### Mean nearest-neighbour distance and density of crystals of space group P4/mbm from calculation

Using UPET with PET-OMat-S, we calculated the mean nearest-neighbour distance and density of 10 crystals of space group P4/mbm, and the results are collected in the table. Mean atomic mass is not a calculated result but follows from the chemical formula.

```
crystal      mean atomic mass (u)  mean nearest-neighbour distance (Å)  density (g/cm³)
GdB2C2                      40.58                                 1.77            6.391
Hf3B2                      111.42                                 2.28           12.653
Ga2Mo3                      85.46                                 2.54            9.224
Al2Mo3                      68.36                                 2.55            7.373
Ba4In2Te2S5                 91.88                                 2.78            4.895
Lu2InPd2                   135.52                                 2.85           10.629
La2InCu2                   103.95                                 2.89            7.076
CsGeI3                     117.25                                 3.22            4.489
CsSnI3                     126.46                                 3.34            4.299
CsPbI3                     144.16                                 3.38            4.725
```

Across the table, mean nearest-neighbour distance mostly increases along with mean atomic mass, so a higher mean atomic mass tends to mean a larger mean nearest-neighbour distance. For Hf3B2 (mean atomic mass 111.42 u, mean nearest-neighbour distance 2.28 Å) and Al2Mo3 (mean atomic mass 68.36 u, mean nearest-neighbour distance 2.55 Å), the tendency fails: the higher mean atomic mass belongs to Hf3B2, yet its mean nearest-neighbour distance is smaller. At 3.38 Å, the mean nearest-neighbour distance of CsPbI3 is the largest listed. GdB2C2 sits at the other end with 1.77 Å.